Here we present surface energy, band gap and mean nearest-neighbour distance for 13 films that contain gallium, all calculated with LDA in SIESTA.

<table>
<tr><th>crystal</th><th>crystal structure</th><th>film</th><th>surface energy (J/m²)</th><th>band gap (eV)</th><th>mean nearest-neighbour distance (Å)</th></tr>
<tr><td>GaInTeS(100)</td><td>Pmn2_1</td><td>8.2 Å</td><td>0.3</td><td>0.49</td><td>2.583</td></tr>
<tr><td>Ga2O3(100)</td><td>C2/m</td><td>6.0 Å</td><td>0.8</td><td>2.26</td><td>1.857</td></tr>
<tr><td>Ga3As2P(11-20)</td><td>P3m1</td><td>5.9 Å</td><td>0.9</td><td>0.20</td><td>2.388</td></tr>
<tr><td>GaInBiSb(11-20)</td><td>R3m</td><td>6.8 Å</td><td>0.5</td><td>0.00</td><td>2.727</td></tr>
<tr><td>GaInSb2(11-20)</td><td>P3m1</td><td>6.7 Å</td><td>0.5</td><td>0.49</td><td>2.676</td></tr>
<tr><td>GaSb(110)</td><td>zinc blende</td><td>17.1 Å</td><td>0.7</td><td>0.44</td><td>2.628</td></tr>
<tr><td>GaInTe5(100)</td><td>I-4</td><td>11.9 Å</td><td>0.4</td><td>0.79</td><td>2.696</td></tr>
<tr><td>GaAs(110)</td><td>zinc blende</td><td>6.0 Å</td><td>0.9</td><td>0.18</td><td>2.443</td></tr>
<tr><td>AlGaAsN(11-20)</td><td>P3m1</td><td>3.5 Å</td><td>0.4</td><td>2.13</td><td>1.951</td></tr>
<tr><td>TiGaSb(100)</td><td>Fdd2</td><td>3.9 Å</td><td>1.4</td><td>0.00</td><td>2.592</td></tr>
<tr><td>LiGaO2(010)</td><td>Pna2_1</td><td>9.6 Å</td><td>1.6</td><td>2.85</td><td>1.832</td></tr>
<tr><td>Ga3AsP2(010)</td><td>Imm2</td><td>17.5 Å</td><td>1.0</td><td>0.81</td><td>2.356</td></tr>
<tr><td>GaCuSe2(110)</td><td>I-42d</td><td>5.9 Å</td><td>0.6</td><td>0.62</td><td>2.369</td></tr>
</table>

Crystals with a larger band gap tend to have a smaller mean nearest-neighbour distance. The trend does not hold for GaInTe5(100) and Ga3As2P(11-20). Although GaInTe5(100) has the larger band gap (0.79 eV versus 0.20 eV), its mean nearest-neighbour distance of 2.696 Å is larger than the 2.388 Å of Ga3As2P(11-20). On average, the band gap is 0.23 eV for the 4 crystals that contain antimony and 1.15 eV for the others.